## Shear modulus, elastic constant C44 and elastic constant C13 of crystals that contain nitrogen

For 8 crystals that contain nitrogen, shear modulus, elastic constant C44 and elastic constant C13 were calculated with PET-MAD-S 1.6 using UPET. The results are given below. Mean atomic mass is listed for reference. It is determined by the formula and not by the calculations.

```
crystal,structure,shear modulus (GPa),C44 (GPa),mean atomic mass (u),C13 (GPa)
In4P3N,R3m,33.48,29,70.78,43.05
Sc5AlN6,P31m,71.14,141,27.98,88.58
Nb4CN2,I-4m2,99.38,67,58.81,135.88
YScInN3,P3m1,105.85,89,48.45,83.26
Ta5VN6,P-6,163.19,172,86.64,111.40
Ta2WCN2,P3m1,206.33,204,97.63,121.35
NbN,I4_1md,213.35,195,53.46,141.99
TiTa2Nb3N6,P3m1,217.70,204,64.38,89.25
```

- Of the crystals in the table, 3 contain tantalum. Their mean elastic constant C44 is 193 GPa, compared with 104 GPa for the others.
- The data show a tendency for a higher elastic constant C44 to go with a higher shear modulus.
- Sc5AlN6 and Nb4CN2 deviate from this tendency. Sc5AlN6 has the higher elastic constant C44 of the two (141 GPa against 67 GPa), yet its shear modulus is lower than that of Nb4CN2 (71.14 GPa against 99.38 GPa).